The following table gathers 16 single layers, together with their band gap and mean nearest-neighbour distance as calculated at the PBE+D3(BJ) level in VASP.

| crystal | band gap (eV) | mean nearest-neighbour distance (Å) |
|---|---|---|
| As2S3 | 2.17 | 2.284 |
| TaVO5 | 1.90 | 1.794 |
| CuAgI2 | 1.77 | 2.718 |
| NiBrCl | 0.87 | 2.446 |
| TiZnSb2 | 0.23 | 2.647 |
| Pt2TeS | 0.00 | 2.464 |
| SbP2 | 0.00 | 2.388 |
| Mo2Te3Se | 0.00 | 2.659 |
| CuSe | 0.00 | 2.438 |
| Zr2TeSe3 | 0.00 | 2.717 |
| InAsS4 | 0.00 | 2.448 |
| PdAs2 | 0.00 | 2.713 |
| TaIrTe4 | 0.00 | 2.702 |
| ReMo2S6 | 0.00 | 2.383 |
| VMo2Se2S4 | 0.00 | 2.396 |
| NbS2 | 0.00 | 2.472 |

Of all the crystals here, CuAgI2 has the largest mean nearest-neighbour distance (2.718 Å), while TaVO5 has the smallest (1.794 Å). The mean nearest-neighbour distance and the band gap do not appear to be related in any clear way for these crystals. With mean nearest-neighbour distances of 2.446 Å and 2.464 Å, NiBrCl and Pt2TeS are practically alike in this respect, but their band gaps of 0.87 eV and 0.00 eV are clearly apart.